### The mean nearest-neighbour distance, ionisation energy and band gap of films that contain tellurium

Using GPAW with PBE, the mean nearest-neighbour distance, ionisation energy and band gap were calculated for 13 films that contain tellurium, and the table below gives the values.

| crystal | crystal structure | film | mean nearest-neighbour distance (Å) | ionisation energy (eV) | band gap (eV) |
|---|---|---|---|---|---|
| Mg3Te2Se(10-10) | – | 12 Å, Se at the surface | 2.6621 | 5.82 | 2.37 |
| ZnTe(11-20) | wurtzite | 6.5 Å | 2.6132 | 5.49 | 2.06 |
| Cd3TeSeS(010) | Imm2 | 4.4 Å | 2.5767 | 5.40 | 1.63 |
| HgCdTe2(11-20) | P3m1 | 7.0 Å | 2.8070 | 5.34 | 1.38 |
| NaBiTeSe(11-20) | R3m | 8.7 Å | 2.8252 | 4.88 | 1.38 |
| GaCuTe2(110) | I-42d | 4.3 Å | 2.5590 | 5.00 | 1.21 |
| Mg2TeS(001) | – | 12 Å, S at the surface | 2.6229 | 4.69 | 1.11 |
| NaScTeS(11-20) | R3m | 6.0 Å | 2.6433 | 4.65 | 0.98 |
| Li4Cu2Te3(111) | – | 11 Å, Cu at the surface | 2.7414 | 4.98 | 0.92 |
| MgHg2Te2Se(100) | I-4m2 | 6.9 Å | 2.7375 | 5.21 | 0.88 |
| GeTe(11-20) | R3m | 10.6 Å | 2.7331 | 4.87 | 0.67 |
| HgTe(110) | zinc blende | 11.8 Å | 2.8298 | 4.93 | 0.40 |
| SnPbTe3(11-20) | R3m | 6.5 Å | 2.8847 | 4.74 | 0.33 |

Of all the entries, Mg3Te2Se(10-10) reaches the largest band gap and SnPbTe3(11-20) the smallest band gap, at 2.37 eV and 0.33 eV respectively. Where the band gap is larger, the ionisation energy is mostly higher too. NaBiTeSe(11-20) and MgHg2Te2Se(100) run against this tendency: the band gap of NaBiTeSe(11-20) is larger (1.38 eV against 0.88 eV), yet its ionisation energy is lower (4.88 eV against 5.21 eV).